A table of Young's modulus, bulk modulus and mean nearest-neighbour distance for crystals that contain molybdenum

This table lists the Young's modulus, bulk modulus and mean nearest-neighbour distance of 15 crystals that contain molybdenum. The values were calculated with SevenNet-l3i5 in SevenNet.

<table>
<tr><th>crystal</th><th>structure</th><th>Young's modulus (GPa)</th><th>bulk modulus (GPa)</th><th>mean nearest-neighbour distance (Å)</th></tr>
<tr><td>HfMo2N3</td><td>P-6m2</td><td>271.62</td><td>295.6</td><td>2.1967</td></tr>
<tr><td>NbMoB4</td><td>P6/mmm</td><td>244.67</td><td>292.1</td><td>2.0006</td></tr>
<tr><td>CoIrMo</td><td>Imma</td><td>280.85</td><td>261.9</td><td>2.5380</td></tr>
<tr><td>TaNbIr4Mo2Si4</td><td>Pm</td><td>167.85</td><td>225.4</td><td>2.4702</td></tr>
<tr><td>W2MoSi4Ge2</td><td>Imm2</td><td>247.48</td><td>217.9</td><td>2.6469</td></tr>
<tr><td>W2MoSi5Ge</td><td>Cm</td><td>245.65</td><td>211.1</td><td>2.6232</td></tr>
<tr><td>TiCo2Mo2Si3</td><td>Cmcm</td><td>177.60</td><td>204.5</td><td>2.3517</td></tr>
<tr><td>Ti2Co2MoSi3</td><td>Cmcm</td><td>196.11</td><td>196.8</td><td>2.3519</td></tr>
<tr><td>ZrNi6Mo</td><td>Pmm2</td><td>118.35</td><td>188.1</td><td>2.4866</td></tr>
<tr><td>TaWMoAsP2</td><td>Cm</td><td>192.91</td><td>182.6</td><td>2.4869</td></tr>
<tr><td>Ti3Al2Mo3C4</td><td>P-3m1</td><td>207.64</td><td>182.1</td><td>2.2354</td></tr>
<tr><td>MoP2</td><td>C2/m</td><td>163.39</td><td>170.6</td><td>2.3939</td></tr>
<tr><td>WMo2O9</td><td>Cmmm</td><td>232.51</td><td>148.7</td><td>1.9260</td></tr>
<tr><td>Mg2CrMoO8</td><td>Amm2</td><td>85.86</td><td>56.7</td><td>1.7803</td></tr>
<tr><td>MgMoO4</td><td>Cmcm</td><td>85.50</td><td>55.2</td><td>1.8405</td></tr>
</table>

In most cases, a higher bulk modulus goes with a higher Young's modulus. Comparing TaNbIr4Mo2Si4 and WMo2O9 shows an exception. The bulk modulus is higher for TaNbIr4Mo2Si4 (225.4 GPa) than for WMo2O9 (148.7 GPa). The Young's modulus, however, is lower for TaNbIr4Mo2Si4 (167.85 GPa) than for WMo2O9 (232.51 GPa). I split the table into two groups. The 3 crystals that contain oxygen have a mean Young's modulus of 134.62 GPa. For the rest, the mean is 209.51 GPa.